Electron affinity, ionisation energy and band gap for a set of films with (100) faces

We calculate the electron affinity, ionisation energy and band gap of 13 films with (100) faces with r2SCAN, using VASP, and collect the values in the table below.

```
crystal           crystal structure    film  electron affinity (eV)  ionisation energy (eV)  band gap (eV)
BaSrCa2Sb2O(100)               I4mm   9.6 Å                    1.99                    2.57          0.576
CsCrCl3(100)                   C2/m  12.4 Å                    2.71                    3.57          0.854
Sc5InN6(100)                   C2/m   6.8 Å                    2.65                    3.86          1.209
YSc4N5(100)                    C2/m  18.6 Å                    3.32                    3.88          0.563
Mg4ZnO5(100)                   C2/m   4.3 Å                    3.67                    4.46          0.784
AlGa4Sb5(100)                  Imm2   6.5 Å                    4.61                    4.87          0.260
Li2CN2(100)                  I4/mmm   7.3 Å                    1.02                    5.11          4.093
Zn3TeSeS(100)                  Imm2   8.1 Å                    3.53                    5.54          2.013
MgZn2Te3(100)                  Imm2  10.9 Å                    3.20                    5.63          2.433
Mg2SeS(100)                    Pmmn   3.8 Å                    3.14                    5.64          2.499
KNa2AsO4(100)                 I-42m  11.5 Å                    2.62                    6.58          3.959
GeSnO4(100)                 P-42_1m   9.2 Å                    6.09                    8.37          2.278
NaBF4(100)                     Cmcm   3.4 Å                    0.99                    9.72          8.731
```

NaBF4(100) has the highest ionisation energy in the table, 9.72 eV, and BaSrCa2Sb2O(100) has the lowest, 2.57 eV. Crystals with a higher ionisation energy tend to have a larger band gap as well, though the relation is not strict.

The tendency does not hold for AlGa4Sb5(100) and CsCrCl3(100). With 4.87 eV against 3.57 eV, AlGa4Sb5(100) has the higher ionisation energy, yet its band gap is smaller: 0.260 eV against 0.854 eV. GeSnO4(100) and Li2CN2(100) form a further exception: GeSnO4(100) has the higher ionisation energy (8.37 eV against 5.11 eV), yet its band gap of 2.278 eV is smaller than the 4.093 eV of Li2CN2(100).